**A comparison of outward shift of the neighbours, maximum atomic spin moment, maximum gap near the Fermi level and maximum shift of a host atom across point defects in crystals that contain sulfur**

This table collects calculated outward shift of the neighbours, maximum atomic spin moment, maximum gap near the Fermi level and maximum shift of a host atom for 9 point defects in crystals that contain sulfur. The calculations were carried out in the unnamed plane-wave code with PBE.

| crystal | crystal structure | defect | mean outward shift of neighbours (Å) | max. spin moment of an atom (μB) | max. gap near the Fermi level (eV) | max. shift of a host atom (Å) |
|---|---|---|---|---|---|---|
| CrAl3Cd2S8 | R-3m | S vacancy (next to 3 Al and 1 Cd), cell of 27 atoms | -0.23 | 2.7 | 0.7 | 1.116 |
| SnS2 | Fd-3m | Sn vacancy, cell of 47 atoms | -0.18 | 0.4 | 0.5 | 0.799 |
| KCrP2S7 | C2 | S vacancy (site 4 of 4), cell of 32 atoms | -0.22 | 2.6 | 1.1 | 0.421 |
| MgCd2Te2S | I-4m2 | Te-on-Cd antisite, cell of 30 atoms | 0.12 | 0.5 | 0.2 | 0.356 |
| MgS | P3m1 | Mg vacancy (site 6 of 8), cell of 63 atoms | 0.22 | 0.4 | 2.6 | 0.302 |
| Mg6ZnS7 | R-3m | S-on-Mg antisite (site 3 of 3), cell of 42 atoms | 0.09 | 0.6 | 0.4 | 0.236 |
| BaS2 | C2/c | Ba vacancy, cell of 23 atoms | 0.06 | 0.1 | 1.4 | 0.158 |
| BaLi2GeS4 | I-42m | Ba vacancy, cell of 31 atoms | 0.04 | 0.1 | 2.3 | 0.154 |
| BeS | zinc blende | Be vacancy, cell of 53 atoms | 0.08 | 0.2 | 2.8 | 0.081 |

In most cases a larger maximum shift of a host atom goes with a larger maximum atomic spin moment. One exception concerns the Sn vacancy in SnS2 and the S-on-Mg antisite in Mg6ZnS7. The maximum shift of a host atom is larger for the Sn vacancy in SnS2 (0.799 Å) than for the S-on-Mg antisite in Mg6ZnS7 (0.236 Å), while the maximum atomic spin moment of the Sn vacancy in SnS2, at 0.4 μB, is smaller than that of the S-on-Mg antisite in Mg6ZnS7, at 0.6 μB.